Listed here are 12 crystals that contain tungsten together with their density of states near the Fermi level and maximum zone-centre phonon frequency without LO shift, each value having been calculated at the LDA level in SIESTA 5.4.2.

```
crystal          DOS within 0.2 eV of the Fermi level (states/eV per atom)  max. phonon at Γ, no LO shift (cm⁻¹)
WO2 (P4_2/mnm)                                                         0.2                                 773.0
TiWN2 (P-6m2)                                                          0.2                                 646.5
HfWC2 (R-3m)                                                           0.3                                 725.2
NbWSe4 (P-6m2)                                                         0.5                                 313.1
VWN2 (P-3m1)                                                           0.5                                 657.3
WN (WC type)                                                           0.5                                 504.9
RuW (P4/mmm)                                                           0.9                                 219.5
Nb3W (P2/m)                                                            1.0                                 247.0
PtW2 (fluorite)                                                        1.1                                 138.8
NiW2 (fluorite)                                                        1.2                                 193.2
AuW (CsCl type)                                                        1.3                                 108.7
TiW (Cmmm)                                                             1.3                                 249.4
```

The maximum zone-centre phonon frequency without LO shift ranges from 108.7 cm⁻¹ for AuW to 773.0 cm⁻¹ for WO2. A higher maximum zone-centre phonon frequency without LO shift is usually accompanied by a lower density of states near the Fermi level in this table. Not every pair follows the trend. TiW, whose maximum zone-centre phonon frequency without LO shift is higher than that of PtW2 (249.4 cm⁻¹ versus 138.8 cm⁻¹), has a density of states near the Fermi level of 1.3 states/eV per atom, which is higher than the 1.1 states/eV per atom found for PtW2. The 3 crystals that contain nitrogen have a mean maximum zone-centre phonon frequency without LO shift of 602.9 cm⁻¹, compared with 329.8 cm⁻¹ for the others.